### Calculated density and volume per atom of crystals that contain germanium

The table below lists the calculated density and volume per atom of 10 crystals that contain germanium, obtained with OFR2 in VASP. The mean atomic mass is not a calculated result: it follows directly from the formula.

<table>
<tr><th>crystal</th><th>structure</th><th>density (g/cm³)</th><th>mean atomic mass (u)</th><th>volume per atom (Å³)</th></tr>
<tr><td>Mg2Ge</td><td>antifluorite</td><td>3.2</td><td>40</td><td>21.01</td></tr>
<tr><td>Si2GeC</td><td>P-4m2</td><td>3.9</td><td>35</td><td>15.08</td></tr>
<tr><td>SiGe</td><td>zinc blende</td><td>4.0</td><td>50</td><td>21.12</td></tr>
<tr><td>Si4Ge3C</td><td>P-43m</td><td>4.0</td><td>43</td><td>17.93</td></tr>
<tr><td>TiGe</td><td>NiAs type</td><td>5.7</td><td>60</td><td>17.61</td></tr>
<tr><td>Nb2Co2SiGe</td><td>P-4m2</td><td>7.6</td><td>67</td><td>14.73</td></tr>
<tr><td>NiGe</td><td>Pnma</td><td>8.3</td><td>66</td><td>13.16</td></tr>
<tr><td>WMoSi2Ge2</td><td>Amm2</td><td>9.4</td><td>80</td><td>14.14</td></tr>
<tr><td>RuGe</td><td>Pnma</td><td>9.9</td><td>87</td><td>14.60</td></tr>
<tr><td>TaWSi2Ge2</td><td>Amm2</td><td>10.7</td><td>94</td><td>14.66</td></tr>
</table>

At the top of the range stands SiGe, with a volume per atom of 21.12 Å³. At the bottom stands NiGe, with 13.16 Å³. Next, set density against volume per atom. On the whole, the crystals with a higher density are those with a smaller volume per atom. TaWSi2Ge2 runs against this trend. Its density is higher than that of NiGe (10.7 g/cm³ against 8.3 g/cm³), yet its volume per atom is larger (14.66 Å³ against 13.16 Å³). Comparing TaWSi2Ge2 with NiGe, we see that TaWSi2Ge2 has the larger volume per atom and yet the higher density. This follows from its heavier atoms, 94 u on average against 66 u, because density is mean atomic mass over volume per atom.